### Computed density of states near the Fermi level and mean nearest-neighbour distance of crystals of space group R-3m

The following table holds the density of states near the Fermi level and mean nearest-neighbour distance of 10 crystals of space group R-3m. All values come from calculations with vdW-DF3-opt1 in Quantum ESPRESSO.

| crystal | DOS within 0.2 eV of the Fermi level (states/eV per atom) | mean nearest-neighbour distance (Å) |
|---|---|---|
| TaPd | 0.83 | 2.837 |
| PdRuO2 | 0.76 | 2.024 |
| Sc2GeS | 0.31 | 2.651 |
| PdIrO2 | 0.28 | 2.016 |
| Sc2GeSe | 0.22 | 2.701 |
| CoPdO2 | 0.18 | 1.911 |
| Sc2GeTe | 0.18 | 2.770 |
| PdRhO2 | 0.17 | 2.001 |
| P | 0.15 | 2.320 |
| Bi | 0.11 | 3.089 |

Comparing the density of states near the Fermi level with the mean nearest-neighbour distance, we see no consistent pattern. TaPd has the highest density of states near the Fermi level in the table (0.83 states/eV per atom), and Bi has the lowest density of states near the Fermi level (0.11 states/eV per atom).